We consider 9 crystals of space group Fm-3m. Their band gaps, given in the table, are results of PBE calculations carried out in FLEUR. The column of mean atomic masses is derived from the formulas and not from the calculations.

\begin{tabular}{lrr}
\hline
crystal & mean atomic mass (u) & band gap (eV) \\
\hline
Cs2SnCl6 & 66 & 2.7 \\
Ba2HfTiO6 & 60 & 2.4 \\
Cs2InBiCl6 & 80 & 1.4 \\
Cs2InAgCl6 & 70 & 1.0 \\
Rb2InAgCl6 & 61 & 1.0 \\
K2InAgCl6 & 51 & 0.9 \\
FePd3 & 94 & 0.0 \\
FeAg3 & 95 & 0.0 \\
FeSi3 & 35 & 0.0 \\
\hline
\end{tabular}

For these crystals, knowing the mean atomic mass tells us little about the band gap. The mean atomic mass hardly distinguishes Ba2HfTiO6 (60 u) from Rb2InAgCl6 (61 u). The band gap, however, does: 2.4 eV for Ba2HfTiO6, 1.0 eV for Rb2InAgCl6. For the 3 crystals that contain iron, the mean band gap amounts to 0.0 eV, compared with 1.6 eV for the remainder of the table.